Calculated density of states near the Fermi level, volume per atom and density for 11 crystals that contain niobium follow. Method: PBEsol, program: VASP 6.6.1. The mass column is derived from the formula alone.

```
crystal	DOS within 0.2 eV of the Fermi level (states/eV per atom)	volume per atom (Å³)	density (g/cm³)	mean atomic mass (u)
NbW2Mo2 (Fmm2)	0.5	15.86	13.66	130.5
Ta3Nb3Si2 (R32)	1.1	16.26	11.20	109.7
TaNbMo2C2 (P3m1)	0.4	12.96	10.46	81.6
Ti2Ta2NbC5 (R3m)	0.3	10.57	9.59	61.1
HfNbPb2O6 (R3m)	0.4	13.59	9.55	78.2
TiTaNb2Cu4 (P4mm)	0.8	14.57	9.53	83.6
Nb3Sn (Cu3Au type)	1.0	18.16	9.09	99.4
Nb2CrFe (P4/mmm)	0.7	14.01	8.70	73.4
TiNb2CN2 (Imm2)	0.3	10.31	7.35	45.6
BaSrNb2O6 (P4/mmm)	0.2	13.28	6.33	50.7
TiNbPC (R3m)	0.4	12.89	5.92	45.9
```

In most pairs of crystals, the one with the larger volume per atom also has the higher density of states near the Fermi level. An exception: BaSrNb2O6 has a larger volume per atom than TiNbPC (13.28 Å³, 12.89 Å³), while its density of states near the Fermi level of 0.2 states/eV per atom is lower than the 0.4 states/eV per atom of TiNbPC. Mean density of states near the Fermi level: 0.3 states/eV per atom for the 4 crystals that contain carbon, 0.7 states/eV per atom for the rest.